The band gap, mean nearest-neighbour distance, electron affinity and ionisation energy in this table belong to 8 films that contain aluminium and result from calculations with rev-vdW-DF2 in CP2K 2026.2.

```
crystal            crystal structure                    film  band gap (eV)  mean nearest-neighbour distance (Å)  electron affinity (eV)  ionisation energy (eV)
AlBN2(11-20)                       –   7 Å, N at the surface            2.4                                1.599                    2.73                    5.15
Al5B5P2N8(11-20)                   –   7 Å, P at the surface            1.7                                1.654                    3.82                    5.51
Al5B5As2N8(11-20)                  –  7 Å, As at the surface            1.4                                1.667                    3.95                    5.34
Al5B5Sb2N8(11-20)                  –  7 Å, Sb at the surface            1.0                                1.689                    3.94                    4.98
AlGaAsN(11-20)                  P3m1                   3.6 Å            2.1                                1.975                    3.29                    5.44
Al2CS(11-20)                    R-3m                   6.4 Å            0.4                                2.083                    4.26                    4.69
YSc3Al2In3N9(010)                  –  7 Å, Al at the surface            0.7                                2.184                    4.20                    4.90
SrAlGaS4(100)                 P4/nbm                  11.0 Å            2.6                                2.393                    3.94                    6.54
```

SrAlGaS4(100) has the highest ionisation energy in the table, 6.54 eV, and Al2CS(11-20) has the lowest, 4.69 eV. As the band gap rises, the ionisation energy tends to rise too. AlBN2(11-20) and Al5B5P2N8(11-20) go against the tendency. The band gap of AlBN2(11-20) is larger (2.4 eV, compared with 1.7 eV), and still its ionisation energy is lower: 5.15 eV compared with 5.51 eV.